# Volume per atom, formation energy and density for a set of crystals of space group P6_3/mmc that contain sulfur

Listed below are 10 crystals of space group P6_3/mmc that contain sulfur. For each, the volume per atom, formation energy and density were obtained by calculation with PBEsol in GPAW.

| crystal | volume per atom (Å³) | formation energy (eV/atom) | density (g/cm³) |
|---|---|---|---|
| CuS | 16.5 | -0.239 | 4.81 |
| Cs3CuS | 50.2 | -0.282 | 3.27 |
| AlInS3 | 20.4 | -0.774 | 3.87 |
| TaPbS2 | 21.2 | -0.957 | 8.86 |
| Na2S | 20.0 | -0.992 | 2.16 |
| Nb2BS | 13.8 | -0.996 | 6.90 |
| Hf2S | 18.9 | -1.122 | 11.39 |
| Li2S | 15.6 | -1.174 | 1.63 |
| BaMoS3 | 22.0 | -1.255 | 4.98 |
| BaTiS3 | 22.0 | -1.741 | 4.25 |

The formation energy gives no reliable indication of the density in this set. Of all crystals listed, CuS has the highest formation energy (-0.239 eV/atom) and BaTiS3 the lowest (-1.741 eV/atom). Although the formation energy of Na2S (-0.992 eV/atom) is close to that of Nb2BS (-0.996 eV/atom), their density differs markedly: 2.16 g/cm³ against 6.90 g/cm³.